For this table we took 6 crystals of space group R-3 that contain oxygen and ran HISS calculations in the unnamed code to get their minimum direct gaps. We did not relax the structures in these runs. That had been done beforehand with HSE06. We did not compute the mean atomic mass. We just read it off the chemical formula.

\begin{tabular}{lrr}
\hline
crystal & mean atomic mass (u) & minimum direct gap (eV) \\
\hline
MgGeO3 & 28.99 & 7.33 \\
ZnSiO3 & 28.29 & 7.36 \\
Y2ZnNiO6 & 39.79 & 3.65 \\
La2MgHfO6 & 57.66 & 7.24 \\
MgNiO3 & 26.20 & 3.95 \\
TiZnO3 & 32.25 & 5.66 \\
\hline
\end{tabular}

Looking down the minimum direct gap column, ZnSiO3 came out on top with 7.36 eV, while Y2ZnNiO6 was at the other end with 3.65 eV. The minimum direct gaps and mean atomic masses in the table did not line up in any clear way. ZnSiO3 had a minimum direct gap of 7.36 eV and La2MgHfO6 one of 7.24 eV, nearly equal, yet the mean atomic mass of ZnSiO3 was 28.29 u and that of La2MgHfO6 was 57.66 u.